# Summary of density of states near the Fermi level and formation energy for crystals that contain bismuth

Below are 9 crystals that contain bismuth. Their density of states near the Fermi level and formation energy were calculated using r2SCAN+D3(BJ) as implemented in VASP. The mean atomic mass is not a calculated result but follows from the formula.

```
crystal            mean atomic mass (u)  DOS within 0.2 eV of the Fermi level (states/eV per atom)  formation energy (eV/atom)
Bi3Se4 (R-3m)                     134.7                                                       0.38                     -0.3390
AuBiH4 (Cmmm)                      68.3                                                       0.22                      0.4819
BiI (zinc blende)                 167.9                                                       1.25                      0.5293
BiI (CsCl type)                   167.9                                                       0.83                      0.1371
TaBiP2Cl2 (P-6m2)                  87.1                                                       0.53                      0.0867
GaBiSb2Te6 (R3m)                  128.8                                                       0.12                     -0.1729
InBiTe2S (R3m)                    122.2                                                       0.18                     -0.3816
Bi2Sb2O3 (R-3m)                   101.4                                                       0.13                     -0.6900
NbSi2Bi (P6_3mc)                   89.5                                                       0.42                      0.6979
```

- The highest density of states near the Fermi level belongs to BiI (zinc blende) (1.25 states/eV per atom), the lowest density of states near the Fermi level to GaBiSb2Te6 (0.12 states/eV per atom).
- Crystals with a higher density of states near the Fermi level tend to have a higher formation energy as well.
- Not every pair fits. BiI (CsCl type) has a density of states near the Fermi level of 0.83 states/eV per atom and NbSi2Bi one of 0.42 states/eV per atom, yet the formation energy of BiI (CsCl type) (0.1371 eV/atom) is lower than that of NbSi2Bi (0.6979 eV/atom).